**Calculated substitution energy and density of states near the Fermi level of point defects in crystals that contain indium**

The table below lists the substitution energy and density of states near the Fermi level of 6 point defects in crystals that contain indium, calculated with r2SCAN in the unnamed code.

```
crystal     crystal structure                      defect  substitution energy (eV)  DOS within 0.4 eV of the Fermi level (states/eV per atom)
AlInIr6                P4/mmm  Co-doped, cell of 32 atoms                       0.3                                                       0.92
In3Ni2                  P-3m1  Cu-doped, cell of 30 atoms                       0.4                                                       0.32
Ga2In2AsN3                R3m  Pb-doped, cell of 32 atoms                       2.2                                                       0.12
InP                 rock salt   S-doped, cell of 32 atoms                      -1.6                                                       0.41
In                     I4/mmm  Hg-doped, cell of 32 atoms                       0.1                                                       0.40
GaInSb2                   R3m  Cd-doped, cell of 32 atoms                       0.5                                                       0.15
```

As a rule, though not without exceptions, a higher density of states near the Fermi level goes together with a lower substitution energy in this table. Compare Co-doped AlInIr6 with S-doped InP. The density of states near the Fermi level is 0.92 states/eV per atom for Co-doped AlInIr6 and 0.41 states/eV per atom for S-doped InP, so it is higher for Co-doped AlInIr6, yet the substitution energy of Co-doped AlInIr6, 0.3 eV, is higher than the -1.6 eV of S-doped InP. Of the crystals listed, Co-doped AlInIr6 has the highest density of states near the Fermi level, at 0.92 states/eV per atom, while Pb-doped Ga2In2AsN3 has the lowest, at 0.12 states/eV per atom. The defect energies are for neutral defects, with atoms exchanged against the pure elements.